### The density of states near the Fermi level and work function of single layers

The table below lists the density of states near the Fermi level and work function of 8 single layers, all calculated with LDA in GPAW 26.7.0. Before these calculations were made, the structures were relaxed with PBE, a different method.

\begin{tabular}{lrr}
\hline
crystal & DOS within 0.2 eV of the Fermi level (states/eV per atom) & work function (eV) \\
\hline
ZrTiWS6 & 0.59 & 5.8 \\
ReMoS4 & 0.56 & 4.7 \\
V2WS6 & 0.57 & 6.1 \\
ReMoTe4 & 0.37 & 4.7 \\
ZrHfBi2Br2 & 0.51 & 4.5 \\
ZrHfNbSe6 & 0.51 & 5.4 \\
V3GeSe8 & 0.67 & 5.7 \\
ReMoSe4 & 0.48 & 4.6 \\
\hline
\end{tabular}

Of all the crystals in the table, V3GeSe8 has the highest density of states near the Fermi level, 0.67 states/eV per atom, and ReMoTe4 the lowest, 0.37 states/eV per atom. As a broad tendency, the crystals with the larger work function are also those with the higher density of states near the Fermi level, but the tendency admits exceptions. One departure from the rule is found in ReMoTe4, whose work function of 4.7 eV is larger than the 4.5 eV of ZrHfBi2Br2, while its density of states near the Fermi level of 0.37 states/eV per atom is lower than the 0.51 states/eV per atom of ZrHfBi2Br2. The comparison of V2WS6 with V3GeSe8 likewise runs against the trend. The work function of V2WS6 is larger (6.1 eV versus 5.7 eV), but its density of states near the Fermi level of 0.57 states/eV per atom is lower than the 0.67 states/eV per atom of V3GeSe8.